Crystals with the rock-salt structure: lattice parameter a, longitudinal speed of sound, Young's modulus and band gap

This data set lists the lattice parameter a, longitudinal speed of sound, Young's modulus and band gap of 9 crystals with the rock-salt structure, all calculated with PBE+D3(BJ) in GPAW 26.7.0.

```
crystal  a (Å)  longitudinal speed of sound (km/s)  Young's modulus (GPa)  band gap (eV)
KI        7.00                                 2.6                   16.8            4.0
KBr       6.55                                 3.1                   21.4            4.5
RbCl      6.58                                 3.1                   21.2            5.0
LiI       5.86                                 3.3                   41.7            4.4
LiBr      5.39                                 4.0                   52.0            5.2
ZnSe      5.28                                 4.6                  103.6            0.0
CdS       5.41                                 4.7                   99.2            0.2
LiCl      5.03                                 5.8                   65.4            6.7
ZnO       4.29                                 6.3                  187.3            0.9
```

ZnO has the highest Young's modulus in this set, 187.3 GPa, while KI has the lowest, 16.8 GPa. Looking at the longitudinal speed of sound and the Young's modulus side by side, the two tend to rise together. Compare LiCl with ZnSe. Although LiCl has the higher longitudinal speed of sound (5.8 km/s, against 4.6 km/s for ZnSe), its Young's modulus of 65.4 GPa is lower than the 103.6 GPa of ZnSe.